**Films with (001) faces: minimum direct gap and surface energy**

The values of minimum direct gap and surface energy shown here for 12 films with (001) faces were obtained from calculations with PBEsol, run in VASP.

| crystal | crystal structure | film | minimum direct gap (eV) | surface energy (J/m²) |
|---|---|---|---|---|
| TaVO5(001) | P2_1/m | 12.4 Å | 0.73 | 0.7 |
| PbTe(001) | rock salt | 9.7 Å | 0.78 | 0.3 |
| BaSe(001) | rock salt | 9.9 Å | 1.79 | 0.3 |
| BaSiN2(001) | Cmce | 11.3 Å | 2.18 | 1.5 |
| ZrO2(001) | rutile | 4.8 Å | 2.53 | 2.2 |
| SrO(001) | rock salt | 15.4 Å | 2.59 | 0.6 |
| NaScSi2O6(001) | C2/c | 5.1 Å | 2.77 | 1.3 |
| TaAlO4(001) | P2/c | 7.3 Å | 2.96 | 1.7 |
| SiO2(001) | P4_12_12 | 8.8 Å | 3.65 | 2.1 |
| HfO2(001) | I4_1/amd | 13.1 Å | 3.67 | 1.4 |
| KCl(001) | rock salt | 9.3 Å | 4.99 | 0.1 |
| NaAsF6(001) | Fm-3m | 8.1 Å | 5.26 | 0.1 |

No clear connection between minimum direct gap and surface energy can be seen among these crystals. Of all the entries, NaAsF6(001) reaches the largest minimum direct gap and TaVO5(001) the smallest, with 5.26 eV and 0.73 eV respectively.